The following table contains calculated values of the maximum zone-centre phonon frequency without LO shift and volume per atom for 8 crystals of the CsCl type. The calculations were carried out in SIESTA with vdW-DF-C09.

```
crystal,"max. phonon at Γ, no LO shift (cm⁻¹)",volume per atom (Å³)
AgPb,95.8,23.123
AgSn,106.1,21.619
InAg,115.1,20.371
CoPt,190.8,13.256
WMo,190.9,15.646
MgAg,232.3,17.767
RuSi,235.2,12.487
LiAg,349.3,14.956
```

The smallest volume per atom is obtained for RuSi, with 12.487 Å³, and the largest for AgPb, with 23.123 Å³. Crystals with a larger volume per atom mostly have a lower maximum zone-centre phonon frequency without LO shift. An exception is found in MgAg and CoPt: MgAg has the larger volume per atom of the two (17.767 Å³ against 13.256 Å³), yet its maximum zone-centre phonon frequency without LO shift is higher than that of CoPt (232.3 cm⁻¹ against 190.8 cm⁻¹). Averaged over the 5 crystals that contain silver, the volume per atom is 19.567 Å³, and averaged over the others, 13.796 Å³.